### Calculated band gaps of crystals that contain tin

For 12 crystals that contain tin, the band gaps were calculated with LDA, using Quantum ESPRESSO. The table collects the results. The structures used here come from an earlier relaxation with rev-vdW-DF2. Mean atomic masses are given by the formula of each crystal and are not results of the calculations.

```
crystal     structure  mean atomic mass (u)  band gap (eV)
MgSn2O3          P4mm                 51.62          1.369
MgSn5O6          P4mm                 59.49          0.668
BaSn3O4            Cm                 69.68          0.781
Mo3SnTe7Se       P3m1                114.89          0.000
MgCdSn2O4        P4mm                 54.77          0.693
SnO            Pmn2_1                 67.35          1.357
NiSnBr6            R3                 82.10          0.772
VMoSn2Se8        P2/m                 84.67          0.000
MgGe2Sn3O6       P4mm                 51.81          1.339
CdSnCl4          C2/m                 62.15          2.660
SnPbSe3           R3m                112.56          0.000
Mo3SnTe8         Pmm2                118.95          0.000
```

In general, the band gap is smaller where the mean atomic mass is higher, though not in every case. The tendency does not hold for BaSn3O4 and MgSn5O6. The mean atomic mass of BaSn3O4 is higher (69.68 u against 59.49 u), but its band gap is larger (0.781 eV against 0.668 eV). Among the 3 crystals that contain selenium, the mean band gap is 0.000 eV. The other crystals give a mean of 1.071 eV.